# Computed effective hole mass, effective electron mass and mean nearest-neighbour distance for crystals of space group Pmm2

The table lists the effective hole mass, effective electron mass and mean nearest-neighbour distance of 6 crystals of space group Pmm2, as calculated with r2SCAN in VASP 6.6.1.

| crystal | hole mass (mₑ) | electron mass (mₑ) | mean nearest-neighbour distance (Å) |
|---|---|---|---|
| Mg2Hg2Te3S | 0.25 | 0.109 | 2.655 |
| In3As2P | 0.08 | 0.027 | 2.598 |
| Mg2ZnHgTe3S | 0.54 | 0.147 | 2.595 |
| Cd3HgSe2S2 | 0.24 | 0.083 | 2.585 |
| Al3Ga3As2P4 | 0.27 | 0.357 | 2.385 |
| Ta2O5 | 1.81 | 0.587 | 1.937 |

Mg2Hg2Te3S shows the largest mean nearest-neighbour distance of the table and Ta2O5 the smallest. Crystals with a larger effective electron mass mostly have a smaller mean nearest-neighbour distance. One exception is given by Mg2Hg2Te3S and In3As2P, with values of effective electron mass of 0.109 mₑ and 0.027 mₑ and values of mean nearest-neighbour distance of 2.655 Å and 2.598 Å. Here the crystal with the larger effective electron mass, Mg2Hg2Te3S, has the larger mean nearest-neighbour distance.